Consider the following 12 crystals of space group R-3m. Their Fermi velocity and mean nearest-neighbour distance were calculated using SIESTA 5.4.2 at the LDA level, and the results are given in the table.

```
crystal  mean Fermi velocity (×10⁵ m/s)  mean nearest-neighbour distance (Å)
CuO2                               2.66                                1.917
CuPdO2                             3.07                                1.932
Ni2SeO                             3.06                                2.170
ZrNbC2                             6.34                                2.252
BaZrN2                             3.04                                2.388
CaSi2                              4.18                                2.605
CuW                                5.87                                2.655
PtIr                               5.07                                2.708
TaAl                               5.10                                2.844
ZnCdTe2                            5.84                                2.870
TiTa                               4.35                                2.878
TlBi                              10.06                                3.437
```

The mean nearest-neighbour distance is largest for TlBi (3.437 Å) and smallest for CuO2 (1.917 Å). Crystals with a higher Fermi velocity tend, on the whole, to have a larger mean nearest-neighbour distance as well. Compare ZrNbC2 with TiTa: ZrNbC2 has the higher Fermi velocity, 6.34 ×10⁵ m/s as against 4.35 ×10⁵ m/s, and yet its mean nearest-neighbour distance (2.252 Å) is smaller than that of TiTa (2.878 Å).